Summary of minimum direct gap and electron affinity in films with (100) faces

For 10 films with (100) faces, we calculated the minimum direct gap and electron affinity with r2SCAN+D3(BJ), using VASP, and collect the results here. All crystal structures used here come from an earlier relaxation with r2SCAN.

```
crystal	crystal structure	film	minimum direct gap (eV)	electron affinity (eV)
SiO2(100)	C222_1	4.3 Å	6.41	2.362
Zn3TeSeS(100)	Imm2	8.1 Å	2.01	3.526
Al2GaSb2As(100)	Imm2	4.3 Å	1.93	3.637
AlInP2(100)	P-4m2	18.0 Å	1.85	4.160
Cd3Se2S(100)	I-4m2	8.6 Å	1.83	4.210
CdHgS2(100)	Pca2_1	3.6 Å	1.72	4.019
In2O3(100)	C2/m	11.6 Å	1.24	5.297
Al2InSb3(100)	Imm2	8.9 Å	1.22	3.944
NaAlSi(100)	P4/nmm	12.3 Å	0.24	3.275
NaZnSb(100)	P4/nmm	11.0 Å	0.21	3.480
```

No clear link between electron affinity and minimum direct gap appears in these data.